The values in this table were calculated, not taken from elsewhere: density of states near the Fermi level, work function and mean nearest-neighbour distance for 7 films that contain niobium, from PBEsol runs in the unnamed plane-wave code.

\begin{tabular}{lrrrrr}
\hline
crystal & crystal structure & film & DOS within 0.2 eV of the Fermi level (states/eV per atom) & work function (eV) & mean nearest-neighbour distance (Å) \\
\hline
Hf2NbVN4(010) & Cm & 6.2 Å & 0.487 & 3.567 & 2.0274 \\
HfTiNbN3(11-20) & P3m1 & 6.2 Å & 0.535 & 3.273 & 2.0479 \\
Nb8Sn(110) & I4/mmm & 13.9 Å & 1.197 & 4.654 & 2.7768 \\
Ta6Nb(100) & C2/m & 10.3 Å & 1.273 & 4.184 & 2.7494 \\
Ta5NbV(100) & – & 10 Å, V at the surface & 1.282 & 4.196 & 2.6991 \\
ZrTa5Nb(100) & – & 10 Å, Zr at the surface & 1.327 & 3.653 & 2.7809 \\
HfTa5Nb(100) & – & 10 Å, Hf at the surface & 1.409 & 3.748 & 2.7834 \\
\hline
\end{tabular}

HfTa5Nb(100) had the highest density of states near the Fermi level in the table (1.409 states/eV per atom), and Hf2NbVN4(010) had the lowest density of states near the Fermi level (0.487 states/eV per atom). There was a general tendency for a higher density of states near the Fermi level to go with a larger mean nearest-neighbour distance. One exception was Ta5NbV(100): its density of states near the Fermi level was higher than that of Nb8Sn(110) (1.282 states/eV per atom against 1.197 states/eV per atom), yet its mean nearest-neighbour distance was smaller (2.6991 Å against 2.7768 Å).